# Calculated lattice parameter a and density of crystals of space group I-42m

What follows is a table of 8 crystals of space group I-42m with their lattice parameter a and density, each value calculated with CHGNet 0.3.0 in the chgnet package.

```
crystal	a (Å)	density (g/cm³)
LiHf2BiO6	5.65	8.43
LaAl2FeO6	5.27	5.54
CdCu2SnSe4	5.87	5.51
KScTi2O6	5.38	4.06
AlGa2InP4	5.57	3.85
SrLi2SnS4	6.77	3.20
Si7Ge	5.50	2.69
Si7C	5.18	2.51
```

- No crystal in the table has a density above that of LiHf2BiO6, which is 8.43 g/cm³, or below that of Si7C, which is 2.51 g/cm³.
- The density and the lattice parameter a do not seem to be connected in any obvious way here.
- Among the crystals that contain oxygen, of which there are 3, the mean density comes to 6.01 g/cm³. The other crystals have a mean of 3.55 g/cm³.